For 10 crystals that contain tin, the minimum direct gaps were calculated in VASP at the rVV10 level and are listed below. Prior to the calculations, each structure was relaxed with r2SCAN. Mean atomic masses were derived from the formulas, not obtained from the calculations.

```
crystal,structure,minimum direct gap (eV),mean atomic mass (u)
TiSn3S8,R-3m,0.58,55
Zn2SnO4,Imma,0.86,45
BaSn2PbO6,P4/mmm,1.14,68
BaCaSn2O6,P4/mmm,1.34,51
BaMgSn2O6,P4/mmm,1.35,50
ZrSnPb2O6,P4/mmm,2.43,72
HfSnO4,P2_1/c,2.59,60
ZrSnO4,P2_1/c,2.64,46
Sr2TiSnO6,P4/mmm,2.99,44
Sr2HfSnO6,Fm-3m,4.01,57
```

Minimum direct gap ranges from 0.58 eV for TiSn3S8 up to 4.01 eV for Sr2HfSnO6. Minimum direct gap and mean atomic mass do not appear to be related in any clear way here. The 3 crystals that contain barium have a mean minimum direct gap of 1.28 eV. The others average 2.30 eV.